# A table of defect formation energy, maximum shift of a host atom, density of states near the Fermi level and outward shift of the neighbours for point defects in crystals that contain silicon

We calculated the defect formation energy, maximum shift of a host atom, density of states near the Fermi level and outward shift of the neighbours of 9 point defects in crystals that contain silicon with PBEsol, using VASP 6.6.1, and collect the results here.

```
crystal      crystal structure                                                       defect  defect formation energy (eV)  max. shift of a host atom (Å)  DOS within 0.4 eV of the Fermi level (states/eV per atom)  mean outward shift of neighbours (Å)
Si4Ge3Sn2C3               Pmm2                           C-on-Sn antisite, cell of 24 atoms                         3.549                            0.6                                                      0.108                                −0.552
Ti3TaSi4                  Pmmm                          Si-on-Ta antisite, cell of 32 atoms                         0.663                            0.2                                                      0.567                                −0.011
TaSiC2                  P6_3mc          C vacancy (next to 1 Si and 3 Ta), cell of 31 atoms                         0.916                            0.2                                                      0.342                                −0.137
CoNi2Si6                 P-3m1  Ni-on-Si antisite (next to 1 Co and 3 Ni), cell of 36 atoms                         0.429                            0.2                                                      0.272                                 0.119
LaMnSi                  P4/nmm                                 Si vacancy, cell of 23 atoms                         3.538                            0.1                                                      0.976                                −0.116
ZrSi                      Cmcm                                 Zr vacancy, cell of 23 atoms                         2.046                            0.1                                                      0.382                                −0.057
Ir2RuSi6                 P-3m1           Ru-on-Si antisite (next to 4 Ir), cell of 36 atoms                         1.212                            0.1                                                      0.438                                 0.033
SrAg2Si2                I4/mmm                                 Si vacancy, cell of 24 atoms                         1.647                            0.1                                                      0.352                                 0.056
Si3Ge2C                   P3m1            Ge-on-Si antisite (next to 1 C), cell of 24 atoms                         0.456                            0.1                                                      0.141                                 0.051
```

As a rule, the outward shift of the neighbours is smaller where the defect formation energy is higher, with some exceptions. Compare the Si vacancy in SrAg2Si2 and the Si-on-Ta antisite in Ti3TaSi4. The defect formation energy is higher for the Si vacancy in SrAg2Si2 (1.647 eV against 0.663 eV), but the outward shift of the neighbours of the Si vacancy in SrAg2Si2 is larger (0.056 Å against −0.011 Å), contrary to the trend. For the C-on-Sn antisite in Si4Ge3Sn2C3 and the Si vacancy in LaMnSi, the defect formation energy hardly differs (3.549 eV against 3.538 eV), whereas the outward shift of the neighbours does (−0.552 Å against −0.116 Å). Defects are taken as neutral, and atoms removed or added are exchanged with the pure elements.